Using VASP 6.6.1 at the PBEsol level, we have calculated the distance to the site's neighbours and change in volume per atom of 10 point defects in crystals that contain indium, and the table below sets them side by side.

\begin{tabular}{lrrrr}
\hline
crystal & crystal structure & defect & mean distance to neighbours (Å) & change in volume (\%) \\
\hline
RbIn6Ag4 & P-6m2 & 25\% Hg & 2.9878 & 3.6 \\
In4Sb3As & Amm2 & 25\% Cd & 2.7253 & -1.7 \\
InAlSb2 & P-4m2 & 12.5\% Sn, −2.25\% biaxial strain in the (001) plane & 2.7006 & 0.8 \\
AlInP2 & P-4m2 & 25\% Pb & 2.6552 & 2.2 \\
GaIn4As5 & R3m & Ge-doped, cell of 30 atoms & 2.5878 & 0.0 \\
AlIn3SbAsP2 & Pm & 8.33\% Zn & 2.4777 & -2.1 \\
Sc2AlIn3N6 & P3m1 & 11.1\% Hg & 2.4175 & 0.8 \\
YScInN3 & P3m1 & Hf-doped, cell of 24 atoms & 2.2502 & -1.9 \\
In2CS & R3m & 12.5\% Hg & 2.2466 & 0.4 \\
InCuO2 & R-3m & 14.3\% Sn & 2.1203 & 0.9 \\
\hline
\end{tabular}

Comparing the change in volume per atom with the distance to the site's neighbours, we find no clear pattern connecting the two for these crystals. Among the crystals, 3 contain arsenic. Their change in volume per atom averages -1.3 %, and that of the others averages 1.0 %. The change in volume per atom ranges from -2.1 % for AlIn3SbAsP2 with 8.33% Zn up to 3.6 % for RbIn6Ag4 with 25% Hg.